# Crystals of space group P3m1: elastic constant C33, bulk modulus and formation energy

Below are 12 crystals of space group P3m1. For each, elastic constant C33, bulk modulus and formation energy were computed with PET-MAD-S 1.6 in UPET 0.3.1.

| crystal | C33 (GPa) | bulk modulus (GPa) | formation energy (eV/atom) |
|---|---|---|---|
| MgZn6HgS8 | 132.4 | 69 | -0.9862 |
| Mg4Hg2Te3Se3 | 69.0 | 42 | -0.9193 |
| MgHg2Te2Se | 62.7 | 40 | -0.5358 |
| Zn2HgTe2Se | 89.6 | 46 | -0.4780 |
| CdCu3S4 | 130.6 | 79 | -0.3608 |
| In4Sb2AsP | 101.0 | 50 | -0.2584 |
| Al2CuRh | 264.9 | 123 | -0.2298 |
| Ge5SnTeSe5 | 24.5 | 30 | -0.1746 |
| Al3CuAg | 153.3 | 97 | -0.0499 |
| GaB2SbAs2 | 229.7 | 96 | 0.0393 |
| Si6GePb | 158.0 | 72 | 0.1965 |
| SiSn2Pb5 | 65.2 | 36 | 0.2388 |

Crystals with a higher elastic constant C33 tend to have a higher bulk modulus. Exceptions exist. Take MgZn6HgS8: its elastic constant C33, 132.4 GPa, is higher than that of CdCu3S4, 130.6 GPa. Yet its bulk modulus, 69 GPa, is lower than that of CdCu3S4, 79 GPa. The highest bulk modulus belongs to Al2CuRh (123 GPa), and the lowest bulk modulus to Ge5SnTeSe5 (30 GPa).

Whether each of these crystals can be made is not shown by such calculations. Some are purely hypothetical.